## Work function, surface energy and mean nearest-neighbour distance calculated for films with (111) faces

The table below lists the work function, surface energy and mean nearest-neighbour distance of 10 films with (111) faces. All values were calculated with PBE in SIESTA.

| crystal | crystal structure | film | work function (eV) | surface energy (J/m²) | mean nearest-neighbour distance (Å) |
|---|---|---|---|---|---|
| Ru(111) | fcc | 6.5 Å | 4.8 | 2.403 | 2.6333 |
| PdPt3(111) | Cu3Au type | 6.9 Å | 5.5 | 1.729 | 2.7736 |
| In(111) | bcc | 8.8 Å | 3.6 | 0.374 | 3.2604 |
| In2Pt(111) | antifluorite | 11.2 Å | 3.8 | 0.781 | 2.8016 |
| Ag(111) | fcc | 7.2 Å | 4.5 | 0.921 | 2.9249 |
| NiCu3(111) | Cu3Au type | 6.1 Å | 4.8 | 1.851 | 2.5167 |
| NiSi2(111) | fluorite | 12.6 Å | 4.5 | 1.083 | 2.3466 |
| Al(111) | fcc | 11.7 Å | 3.9 | 0.926 | 2.8479 |
| Au(111) | fcc | 14.4 Å | 5.2 | 0.991 | 2.9489 |
| NiAu3(111) | Cu3Au type | 11.5 Å | 5.0 | 1.175 | 2.7953 |

Of all crystals in the table, Ru(111) has the highest surface energy, 2.403 J/m², while In(111) has the lowest surface energy, 0.374 J/m². A higher surface energy mostly goes with a smaller mean nearest-neighbour distance in this table, but not in every case. Not all crystals follow the trend, as Au(111) and In2Pt(111) show. The surface energy is higher for Au(111) (0.991 J/m² versus 0.781 J/m²), but the mean nearest-neighbour distance of Au(111), 2.9489 Å, is larger than that of In2Pt(111), 2.8016 Å. A further exception is found for Ru(111) and NiSi2(111). The higher surface energy is held by Ru(111) (2.403 J/m² against 1.083 J/m²), yet its mean nearest-neighbour distance is larger: 2.6333 Å compared with 2.3466 Å for NiSi2(111).